## The surface energy, mean nearest-neighbour distance and band gap of films with (110) faces that contain potassium

For 7 films with (110) faces that contain potassium, we calculated the surface energy, mean nearest-neighbour distance and band gap with PBEsol in GPAW, and the results are listed in the table.

```json
[
  {"crystal": "KF(110)", "crystal structure": "rock salt", "film": "9.4 Å", "surface energy (J/m²)": 0.43, "mean nearest-neighbour distance (Å)": 2.574, "band gap (eV)": 4.8},
  {"crystal": "KCl(110)", "crystal structure": "rock salt", "film": "13.3 Å", "surface energy (J/m²)": 0.27, "mean nearest-neighbour distance (Å)": 3.057, "band gap (eV)": 4.5},
  {"crystal": "KInS2(110)", "crystal structure": "I-42d", "film": "10.1 Å", "surface energy (J/m²)": 0.40, "mean nearest-neighbour distance (Å)": 2.581, "band gap (eV)": 2.2},
  {"crystal": "KNaLi2Te2(110)", "crystal structure": "Pmma", "film": "9.3 Å", "surface energy (J/m²)": 0.35, "mean nearest-neighbour distance (Å)": 2.857, "band gap (eV)": 2.1},
  {"crystal": "CsKSe(110)", "crystal structure": "half-Heusler", "film": "8.5 Å", "surface energy (J/m²)": 0.20, "mean nearest-neighbour distance (Å)": 3.364, "band gap (eV)": 1.6},
  {"crystal": "CsK(110)", "crystal structure": "P4/mmm", "film": "12.2 Å", "surface energy (J/m²)": 0.09, "mean nearest-neighbour distance (Å)": 4.789, "band gap (eV)": 0.0},
  {"crystal": "KIn3(110)", "crystal structure": "Fm-3m", "film": "5.4 Å", "surface energy (J/m²)": 0.17, "mean nearest-neighbour distance (Å)": 3.154, "band gap (eV)": 0.0}
]
```

A higher surface energy usually goes with a smaller mean nearest-neighbour distance in this table. This is a tendency, and it has exceptions. The tendency does not hold everywhere. Take CsKSe(110) and KIn3(110): CsKSe(110) has the higher surface energy, 0.20 J/m² against 0.17 J/m², but its mean nearest-neighbour distance of 3.364 Å is larger than the 3.154 Å of KIn3(110). If we sort the table by mean nearest-neighbour distance, CsK(110) comes out on top with 4.789 Å and KF(110) at the bottom with 2.574 Å.